### Computed values of density, elastic constant C12 and Young's modulus for crystals that contain copper

Listed here are the density, elastic constant C12 and Young's modulus of 6 crystals that contain copper, each value calculated with PBEsol in VASP.

```
crystal                   density (g/cm³)  C12 (GPa)  Young's modulus (GPa)
YCuO3 (cubic perovskite)            6.388      114.1                    233
ZnNi2Cu (Heusler)                   9.177      171.3                    171
CuAg (P3m1)                        10.020      120.4                    110
Ga2CuAsS2 (I-4m2)                   4.794       33.9                     98
CuAgBrCl (P3m1)                     5.103       35.6                     19
Cu3AgCl4 (P-43m)                    4.548       52.9                     16
```

The elastic constant C12 ranges from 33.9 GPa for Ga2CuAsS2 to 171.3 GPa for ZnNi2Cu. Where the density is higher, the elastic constant C12 tends to be higher too. One deviation concerns CuAg and ZnNi2Cu: with 10.020 g/cm³ against 9.177 g/cm³, CuAg has the higher density, yet its elastic constant C12, 120.4 GPa, is lower than the 171.3 GPa of ZnNi2Cu.